## Table: energy above the bulk, layer spacing and mean nearest-neighbour distance for sheets that contain sulfur

Here we have 10 sheets that contain sulfur. For each one the table gives the energy above the bulk, layer spacing and mean nearest-neighbour distance. These are calculated values, from SevenNet-0+D3(BJ) runs in SevenNet.

| crystal | form | energy above the bulk (J/m²) | layer spacing (Å) | mean nearest-neighbour distance (Å) |
|---|---|---|---|---|
| ZrS2 | 3 layers | 0.4 | 5.6770 | 2.566 |
| SnSeS | 2 layers | 0.3 | 5.6817 | 2.643 |
| HfS2 | 2 layers | 0.4 | 5.7472 | 2.540 |
| WS2 | 3 layers | 0.5 | 6.0292 | 2.410 |
| MoTeS | 5 layers | 0.7 | 6.3579 | 2.509 |
| ZnCdP2S6 | 2 layers | 0.3 | 6.4271 | 2.149 |
| GaS | 4 layers | 0.3 | 7.6927 | 2.340 |
| Ga2SeS | 3 layers | 0.3 | 7.8366 | 2.406 |
| GaInSeS | 4 layers | 0.3 | 8.0756 | 2.504 |
| MgAl2S4 | 2 layers | 0.3 | 12.2267 | 2.257 |

Which crystal has the largest mean nearest-neighbour distance? It is SnSeS, at 2.643 Å. The smallest belongs to ZnCdP2S6, at 2.149 Å. The layer spacing and the mean nearest-neighbour distance tend to move in opposite directions in this table. A crystal with a larger layer spacing will most often have a smaller mean nearest-neighbour distance. A few may break the pattern. Here is a case that breaks the rule. GaInSeS has a layer spacing of 8.0756 Å, ZnCdP2S6 one of 6.4271 Å. So the layer spacing is larger for GaInSeS. Its mean nearest-neighbour distance is 2.504 Å, though, and that is larger than 2.149 Å for ZnCdP2S6.